## Computed density, minimum optical phonon frequency and volume per atom across crystals of space group Amm2 that contain selenium

The table covers 8 crystals of space group Amm2 that contain selenium. Each row gives density, minimum optical phonon frequency and volume per atom as calculated with SevenNet-l3i5, using SevenNet.

| crystal | density (g/cm³) | min. optical phonon at Γ (cm⁻¹) | volume per atom (Å³) |
|---|---|---|---|
| KNa2Se3 | 3.0 | 37 | 29.769 |
| Ca2Zr2Se5S | 4.0 | −96 | 28.306 |
| MgZn2CdSe4 | 4.4 | 22 | 27.326 |
| Sr2Zr2Se5S | 4.7 | −74 | 27.731 |
| Ba2Zr2Se5S | 5.1 | −43 | 28.764 |
| Zr2HfTiSe8 | 5.3 | 28 | 27.232 |
| Nb6PbSe16 | 5.4 | −40 | 27.098 |
| Zr2Pb2Se5S | 5.6 | −50 | 30.496 |

KNa2Se3 has the highest minimum optical phonon frequency in the table, 37 cm⁻¹, and Ca2Zr2Se5S the lowest, −96 cm⁻¹. Between the minimum optical phonon frequency and the volume per atom, this table shows no clear relation. Averaged over the crystals that contain sulfur, 4 in all, the minimum optical phonon frequency is −66 cm⁻¹. For the rest it is 12 cm⁻¹. Keep in mind that the table gives imaginary phonon frequencies as negative values. A structure with such a frequency is not stable in this form.